# Results for crystals that contain yttrium: mean nearest-neighbour distance and band gap

For 8 crystals that contain yttrium, the mean nearest-neighbour distance and band gap were calculated with PBEsol, using GPAW. The values are collected below. The column for mean atomic mass is taken from the formula alone.

```
crystal   structure  mean nearest-neighbour distance (Å)  mean atomic mass (u)  band gap (eV)
LuYP2O8       I-4m2                               1.6754                  37.8           5.97
Y2ScAlO6      P-6m2                               2.0091                  34.6           3.11
YAlO3           R32                               2.0097                  32.8           4.18
Y2Sc5N7        C2/m                               2.2323                  35.8           0.00
YSc2N3        P-3m1                               2.2834                  36.8           0.00
LiYCu4        F-43m                               2.6220                  58.3           0.00
CaY2Se4      spinel                               2.8049                  76.3           2.04
YCdAg2      Heusler                               2.9678                 104.3           0.00
```

Averaged over the 3 crystals that contain oxygen, the band gap is 4.42 eV. Over the rest it is 0.41 eV. On the whole, the mean nearest-neighbour distance falls as the band gap rises: where the band gap is larger, the mean nearest-neighbour distance tends to be smaller. CaY2Se4 and Y2Sc5N7 go the other way. Although the band gap of CaY2Se4 is larger (2.04 eV versus 0.00 eV), its mean nearest-neighbour distance of 2.8049 Å is larger than the 2.2323 Å found for Y2Sc5N7.